### Crystals of space group P4/mmm that contain tungsten: densities of states near the Fermi level

FLEUR MaX-R8.1 calculations at the PBE level gave the densities of states near the Fermi level of 15 crystals of space group P4/mmm that contain tungsten shown in the table. The crystal structures had been relaxed with PBEsol before these calculations. The mean atomic mass depends only on the formula and is therefore not a calculated result.

```
crystal,mean atomic mass (u),DOS within 0.2 eV of the Fermi level (states/eV per atom)
WMoSi4,65,0.09
Ti2Al5W,52,0.52
TiTaW2,149,1.20
Ta3Ru5W2,142,1.01
WSiGe,95,0.18
CoPtW6,170,0.92
PtRhW6,175,0.87
TaCo6W,90,0.90
PtRuW6,175,0.92
Al5PtW2,87,0.53
Al5CoW2,70,0.41
Al5RuW2,75,0.56
HfWN2,98,0.50
TiIr2W,154,0.84
TaAl6W,66,0.43
```

Of all crystals in the table, TiTaW2 has the highest density of states near the Fermi level, at 1.20 states/eV per atom. WMoSi4 has the lowest, at 0.09 states/eV per atom. The density of states near the Fermi level and the mean atomic mass tend to increase together: crystals with a higher density of states near the Fermi level mostly have a higher mean atomic mass. One exception is Ti2Al5W. Its density of states near the Fermi level is higher than that of WSiGe (0.52 states/eV per atom against 0.18 states/eV per atom), but its mean atomic mass, 52 u, is lower than that of WSiGe, 95 u. The same kind of exception occurs for Ta3Ru5W2 and PtRhW6. Although Ta3Ru5W2 has the higher density of states near the Fermi level of the two (1.01 states/eV per atom against 0.87 states/eV per atom), its mean atomic mass is lower: 142 u against 175 u. Averaged over the 4 crystals that contain tantalum, the density of states near the Fermi level is 0.89 states/eV per atom, compared with 0.58 states/eV per atom for the remaining crystals.